### Calculated Debye temperature, mean nearest-neighbour distance, density and bulk modulus of elemental crystals

This table contains 8 elemental crystals. For each, the Debye temperature, mean nearest-neighbour distance, density and bulk modulus were calculated with PET-OMAD-S in UPET.

| crystal | structure | elastic Debye temperature (K) | mean nearest-neighbour distance (Å) | density (g/cm³) | bulk modulus (GPa) |
|---|---|---|---|---|---|
| W | Pm-3n | 349.18 | 2.591 | 19.149 | 305.3 |
| In | Cmce | 154.47 | 2.843 | 6.780 | 39.4 |
| Te | P3_121 | 208.44 | 2.945 | 6.658 | 33.1 |
| Se | Pmma | 174.07 | 2.680 | 6.004 | 55.8 |
| Ge | P4_32_12 | 294.17 | 2.485 | 5.959 | 54.8 |
| Ge | Ia-3 | 275.31 | 2.451 | 5.782 | 60.3 |
| Sr | C2/m | 132.44 | 4.189 | 2.794 | 11.7 |
| Si | Ia-3 | 490.90 | 2.339 | 2.596 | 84.9 |

Ordering the crystals by bulk modulus shows that the Debye temperature is generally higher where the bulk modulus is higher. The tendency does not hold for W compared with Si. Although the bulk modulus of W is higher, at 305.3 GPa against 84.9 GPa, its Debye temperature of 349.18 K is lower than the 490.90 K of Si. Of all entries, W has the highest bulk modulus (305.3 GPa) and Sr the lowest bulk modulus (11.7 GPa).